## Results for point defects in crystals that contain magnesium: change in volume per atom and distance to the site's neighbours

The table below lists the change in volume per atom and distance to the site's neighbours of 11 point defects in crystals that contain magnesium. All values were calculated with MACE-MPA-0+D3(BJ) in MACE.

\begin{tabular}{lrrrr}
\hline
crystal & crystal structure & defect & change in volume (\%) & mean distance to neighbours (Å) \\
\hline
Mg2CdO3 & C2/m & 16.7\% P & 24.708 & 2.652 \\
MgAlGaO4 & R3m & 6.25\% N & 0.633 & 1.910 \\
MgNb2O6 & P-42\_1m & Ir-doped, cell of 36 atoms & -0.578 & 1.975 \\
Mg2ZnO3 & P-3m1 & In-doped, cell of 54 atoms & 1.543 & 2.187 \\
MgZnSi2As4 & I-4 & 12.5\% Ga & 1.061 & 2.434 \\
Mg3FeS8 & R-3 & 6.25\% N & -2.884 & 1.700 \\
MgCuO2 & P2\_1/m & 6.25\% N & 0.614 & 2.108 \\
MgZn5O6 & R3 & 8.33\% Cl & 4.533 & 2.417 \\
MgF2 & rutile & 12.5\% O, −2.4\% biaxial strain in the (001) plane & 0.996 & 2.022 \\
MgZn4CdO6 & P3m1 & S-doped, cell of 36 atoms & 2.670 & 2.298 \\
MgIn4CdO8 & F-43m & 6.25\% F & 1.354 & 2.372 \\
\hline
\end{tabular}

The change in volume per atom and the distance to the site's neighbours move mostly in the same direction: a larger change in volume per atom usually goes with a larger distance to the site's neighbours. The change in volume per atom of S-doped MgZn4CdO6 is larger than that of MgZnSi2As4 with 12.5% Ga, 2.670 % compared with 1.061 %, and still its distance to the site's neighbours is smaller: 2.298 Å for S-doped MgZn4CdO6, 2.434 Å for MgZnSi2As4 with 12.5% Ga. For the 3 crystals that contain cadmium, the change in volume per atom averages 9.577 %. The others average 0.740 %. The change in volume per atom spans from −2.884 % for Mg3FeS8 with 6.25% N to 24.708 % for Mg2CdO3 with 16.7% P.